# Volume per atom and formation energy of crystals that contain sulfur

MACE 0.3.16 was used with MACE-MPA-0 to calculate volume per atom and formation energy. The calculations cover 14 crystals that contain sulfur. The table below gives the results. The column for mean atomic mass does not come from the calculations. It is derived from the formula of each crystal.

```
crystal,structure,volume per atom (Å³),mean atomic mass (u),formation energy (eV/atom)
HfVSn2S8,C2/m,22.623,60.3,-0.75
TeSO6,R-3,9.875,32.0,-0.72
ScBiSO2,Cmcm,16.208,63.6,-2.01
SO3,R-3c,8.188,20.0,-0.39
Sn3SeS2,P-3m1,26.002,83.2,-0.41
Ti2SnPbS6,P4/mmm,21.239,61.4,-0.73
Tl2SnBiAsS6,P3,27.927,91.2,-0.33
MgZnS2,Cm,21.672,38.5,-1.12
Cu5PS4Cl2,Amm2,17.341,45.7,-0.30
AlH3S3,P2_12_12_1,14.121,18.0,-0.46
NbAgS3,R3c,20.834,59.4,-0.47
Al2HgS4,spinel,19.948,54.7,-0.81
Zn2CdSe2S,Imm2,24.463,72.2,-0.71
AlGaAu2S4,I-4,21.513,77.4,-0.48
```

The volume per atom and the mean atomic mass mostly rise together. Where the volume per atom is larger, the mean atomic mass is usually higher too. Compare MgZnS2 with ScBiSO2. The volume per atom is 21.672 Å³ for MgZnS2 and 16.208 Å³ for ScBiSO2, so it is larger for MgZnS2. The mean atomic mass is 38.5 u for MgZnS2 and 63.6 u for ScBiSO2, which is lower for MgZnS2. Of the crystals in the table, 3 contain oxygen. Their mean volume per atom is 11.424 Å³. For the rest the mean is 21.608 Å³. The volume per atom is almost equal for MgZnS2 (21.672 Å³) and AlGaAu2S4 (21.513 Å³). The mean atomic mass, however, is 38.5 u for the first and 77.4 u for the second.